**Table of minimum direct gaps for crystals with the zinc-blende structure**

Using VASP with G0W0@PBE, I obtained the minimum direct gaps of 11 crystals with the zinc-blende structure, listed in the table below. All calculations used structures that had previously been relaxed with PBEsol. Unlike the other columns, the mean atomic mass was not calculated but obtained from the formula.

| crystal | minimum direct gap (eV) | mean atomic mass (u) |
|---|---|---|
| BeO | 10.333 | 13 |
| BeS | 7.284 | 21 |
| BeSe | 5.812 | 44 |
| ZnS | 3.372 | 49 |
| GaP | 2.798 | 50 |
| NaBr | 7.081 | 51 |
| TiGe | 0.411 | 60 |
| BeTe | 4.625 | 68 |
| BaS | 4.797 | 85 |
| RuGe | 0.546 | 87 |
| ZnTe | 2.282 | 96 |

There is a general tendency for the mean atomic mass to be lower when the minimum direct gap is larger. This does not hold for BaS and GaP. Although the minimum direct gap of BaS is larger (4.797 eV compared with 2.798 eV), its mean atomic mass of 85 u is higher than the 50 u of GaP. Of the crystals in the table, 4 contain beryllium. Their mean minimum direct gap is 7.014 eV, while that of the others is 3.041 eV.